The table gives calculated values for 6 sheets that contain antimony. It shows the mean nearest-neighbour distance, layer spacing and interlayer binding energy. We used PET-OMat-S+D3(BJ) in UPET for all of them.

```
crystal                                form  mean nearest-neighbour distance (Å)  layer spacing (Å)  binding energy of the two layers (J/m²)
BiSbSe3             turned 180°, Se over Se                                2.857              10.45                                    0.184
Sb2Se3     turned 180°, Se over a deeper Se                                2.831               9.56                                    0.356
InSbTeSe2           turned 180°, Te over Se                                2.844              10.36                                    0.245
NbSbC2              turned 180°, Sb over Sb                                2.104               6.63                                    0.640
BiSbTeSe2           turned 180°, Se over Sb                                2.903               9.84                                    0.337
Sb2Te2Se            turned 180°, Se over Sb                                2.950               9.91                                    0.385
```

The interlayer binding energy and the layer spacing tend to move in opposite directions. A crystal with a higher interlayer binding energy usually has a smaller layer spacing. Sb2Te2Se does not fit the trend when compared with Sb2Se3. It has the higher interlayer binding energy of the two (0.385 J/m² and 0.356 J/m²). However, its layer spacing is larger (9.91 Å and 9.56 Å). In the table, the interlayer binding energy ranges from 0.184 J/m² for BiSbSe3 to 0.640 J/m² for NbSbC2. So NbSbC2 has the highest interlayer binding energy and BiSbSe3 the lowest interlayer binding energy.